### Calculated band gaps of crystals of space group R3m that contain phosphorus

The following table gathers calculated band gaps for 8 crystals of space group R3m that contain phosphorus. The calculations were performed in ABINIT 10.8.3 at the LDA level. The crystal structures had previously been relaxed with PBEsol. The mean atomic mass requires no calculation, being determined by the composition.

| crystal | band gap (eV) | mean atomic mass (u) |
|---|---|---|
| In2SbP | 0.00 | 96 |
| In2BiP | 0.00 | 117 |
| GaAlP2 | 1.45 | 40 |
| Ga3InP4 | 0.90 | 56 |
| GaIn3P4 | 0.38 | 67 |
| K4ZnAsP | 0.74 | 47 |
| GaInP2 | 0.55 | 62 |
| AlInP2 | 1.26 | 51 |

There is a general tendency for the mean atomic mass to be lower in those crystals whose band gap is larger. Compare Ga3InP4 with K4ZnAsP. With 0.90 eV against 0.74 eV, Ga3InP4 has a larger band gap, yet its mean atomic mass of 56 u is higher than the 47 u of K4ZnAsP.